Table of minimum optical phonon frequency, bulk modulus and effective hole mass for crystals of four elements

We have now calculated the minimum optical phonon frequency, bulk modulus and effective hole mass for 16 crystals of four elements, using PBE in the unnamed plane-wave code, and the results are collected in the table. The mean atomic mass needs no calculation, since the formula fixes it.

\begin{tabular}{lrrrrr}
\hline
crystal & structure & mean atomic mass (u) & min. optical phonon at Γ (cm⁻¹) & bulk modulus (GPa) & hole mass (mₑ) \\
\hline
ScAlGa2N4 & P-42m & 33.4 & 180.08 & 164 & 1.681 \\
ScAlGaN3 & C2/c & 30.6 & 130.09 & 209 & 0.520 \\
LaAl2GaO6 & R3 & 35.9 & 120.10 & 173 & 2.135 \\
MgZnSi4O10 & Amm2 & 22.6 & 118.27 & 172 & 3.340 \\
LaSc2GaO6 & R3 & 39.5 & 112.20 & 148 & 1.833 \\
LuScTa2O8 & C2 & 59.2 & 98.55 & 158 & 2.095 \\
Ca4BiAsO & I4mm & 65.7 & 71.40 & 47 & 0.260 \\
Na2TaAsO6 & R-3 & 39.8 & 70.67 & 160 & 2.239 \\
GeSnTeSe & R3m & 99.5 & 58.03 & 32 & 0.168 \\
MgCd2Se2S & I-4m2 & 73.2 & 49.43 & 47 & 0.324 \\
LiGaAsCl & I2\_12\_12\_1 & 46.8 & 48.84 & 26 & 0.754 \\
SrZrAg2Se4 & Cmm2 & 88.8 & 41.55 & 23 & 0.548 \\
AlGaAg2Se4 & I-4 & 78.5 & 27.55 & 52 & 0.238 \\
ScAl2InO6 & P2\_1/c & 31.0 & -79.17 & 130 & 1.259 \\
ZrTiPb2O6 & Fm-3m & 64.9 & -131.23 & 165 & 0.490 \\
ScPb2SbO6 & P4/mmm & 67.7 & -133.98 & 141 & 0.651 \\
\hline
\end{tabular}

As a rough rule here, the higher the mean atomic mass, the smaller the effective hole mass. The trend does not hold for LuScTa2O8 compared with ScAlGaN3. With 59.2 u against 30.6 u, LuScTa2O8 has the higher mean atomic mass, but its effective hole mass of 2.095 mₑ is larger than that of ScAlGaN3, which is 0.520 mₑ. Of the crystals in the table, MgZnSi4O10 has the largest effective hole mass, at 3.340 mₑ, and GeSnTeSe the smallest, at 0.168 mₑ. Where the table gives a negative frequency, the frequency is really imaginary, so that structure is not stable in the form shown.